Calculations with SevenNet-0, performed in SevenNet, provide the volume per atom and formation energy of 11 crystals that contain oxygen, which are shown in the table. Unlike the other columns, the mean atomic mass is not calculated but is fixed by the chemical formula. It should be kept in mind that such calculations do not establish whether each of these crystals can be synthesized. Some are known only as theoretical structures.

| crystal | volume per atom (Å³) | mean atomic mass (u) | formation energy (eV/atom) |
|---|---|---|---|
| HfTi3O8 (Pm) | 18.1 | 37.51 | −3.17 |
| NbCuO3 (R3c) | 11.5 | 40.89 | −1.84 |
| Y2Zr2O7 (Fd-3m) | 13.5 | 42.93 | −3.44 |
| ZrHfGe2O8 (Pm) | 11.7 | 45.25 | −2.47 |
| BaSrTiNbO6 (P4mm) | 13.4 | 46.17 | −2.98 |
| HfTiO4 (P2/c) | 13.0 | 48.39 | −3.32 |
| Sr2RuO4 (I4/mmm) | 14.1 | 48.62 | −2.11 |
| MgCd3O4 (P3m1) | 15.8 | 53.19 | −1.41 |
| YTaO4 (Pmn2_1) | 22.6 | 55.64 | −3.16 |
| Ba2CuAg3O4 (C2/m) | 19.0 | 72.58 | −1.23 |
| Ag2PbO2 (C2/c) | 19.0 | 90.99 | −0.57 |

As a rule, though not without exceptions, the crystals whose mean atomic mass is higher are also those whose volume per atom is larger. The comparison of HfTiO4 with HfTi3O8 runs against this pattern. Although HfTiO4 has a higher mean atomic mass (48.39 u versus 37.51 u), its volume per atom of 13.0 Å³ is smaller than that of HfTi3O8 (18.1 Å³).